**Computed density of states near the Fermi level, degree of spin polarisation near the Fermi level and maximum atomic spin moment of crystals of two elements**

7 crystals of two elements, each with its density of states near the Fermi level, degree of spin polarisation near the Fermi level and maximum atomic spin moment. The numbers come from my vdW-DF-cx calculations in SIESTA 5.4.2. The geometries come from an earlier r2SCAN relaxation.

\begin{tabular}{lrrr}
\hline
crystal & DOS within 0.2 eV of the Fermi level (states/eV per atom) & degree of spin polarisation (\%) & max. spin moment of an atom (μB) \\
\hline
Co2Ni (Cm) & 0.96 & 68 & 1.615 \\
FeCo3 (Cu3Au type) & 1.11 & 62 & 2.524 \\
Ti3Se4 (C2/m) & 0.92 & 34 & 0.743 \\
Fe2Sb (P4/nmm) & 0.79 & 32 & 2.671 \\
Fe2B (I4/mcm) & 0.78 & 20 & 1.909 \\
Fe2O3 (R-3c) & 1.27 & 19 & 3.287 \\
Mn2Sb (P4/nmm) & 0.87 & 17 & 3.763 \\
\hline
\end{tabular}

A larger maximum atomic spin moment tends to go with a lower degree of spin polarisation near the Fermi level, though not in every case. One exception: Co2Ni has a larger maximum atomic spin moment than Ti3Se4, 1.615 μB against 0.743 μB, but its degree of spin polarisation near the Fermi level is higher, 68 % against 34 %. Mn2Sb has the largest maximum atomic spin moment in the table, 3.763 μB. Ti3Se4 has the smallest, 0.743 μB.